The following table gives the work function and density of states near the Fermi level of 10 films with (100) faces, as calculated with LDA in CP2K. Structural relaxation had been carried out separately, with r2SCAN, prior to these calculations.

```
crystal        crystal structure    film  work function (eV)  DOS within 0.2 eV of the Fermi level (states/eV per atom)
Sc5GeTe4(100)               I4/m   9.1 Å               3.644                                                        0.7
YCu2Si2(100)              I4/mmm   3.9 Å               4.304                                                        0.4
Ca2CuO3(100)                Immm   4.8 Å               3.554                                                        0.3
In3SbTe2(100)               Immm   8.6 Å               4.670                                                        0.3
TiMoC(100)                 I-4m2   4.2 Å               4.266                                                        0.7
AlCuAg(100)                 Imm2   6.0 Å               4.204                                                        0.3
VNi2(100)                   Immm   5.0 Å               4.614                                                        1.5
V2In(100)                 I4/mmm   7.9 Å               3.859                                                        1.2
MgSc2Ga2(100)             P4/mbm  10.8 Å               3.687                                                        0.9
Mo2SiC(100)               Pmn2_1   4.5 Å               4.616                                                        0.6
```

A mean density of states near the Fermi level of 0.3 states/eV per atom was found for the 3 crystals that contain copper, and one of 0.8 states/eV per atom for the rest. For these crystals, the density of states near the Fermi level was not a useful guide to the work function, as the two showed no clear relation.